The density, band gap, formation energy and mean nearest-neighbour distance of 7 crystals of four elements were computed at the LAK level with VASP. The table below collects the results.

```
crystal     structure  density (g/cm³)  band gap (eV)  formation energy (eV/atom)  mean nearest-neighbour distance (Å)
Ti2SnPb3O9         Pm              8.0           2.67                       -2.36                               2.0396
TiW2MoSi5          Cm              8.5           0.00                       -0.21                               2.6114
V2SiP2S2        P-6m2              3.6           0.00                       -0.33                               2.3462
TaNb2CN2         P3m1              9.9           0.00                       -0.95                               2.2437
TiTa2AlC2    P6_3/mmc              9.7           0.00                       -0.75                               2.2896
TaNbCN         P4/mmm             11.0           0.00                       -0.73                               2.2406
TaWMoAs3           R3             11.2           0.00                       -0.15                               2.5856
```

As a tendency, the formation energy was higher for crystals with a larger mean nearest-neighbour distance. TiW2MoSi5 was an exception when compared with TaWMoAs3. Its mean nearest-neighbour distance was larger, 2.6114 Å against 2.5856 Å, and yet its formation energy was lower, -0.21 eV/atom against -0.15 eV/atom. The highest formation energy was found for TaWMoAs3, at -0.15 eV/atom. The lowest formation energy belonged to Ti2SnPb3O9, at -2.36 eV/atom.

Some of these crystals exist only on paper, and calculations of this kind did not establish whether all of them can be made.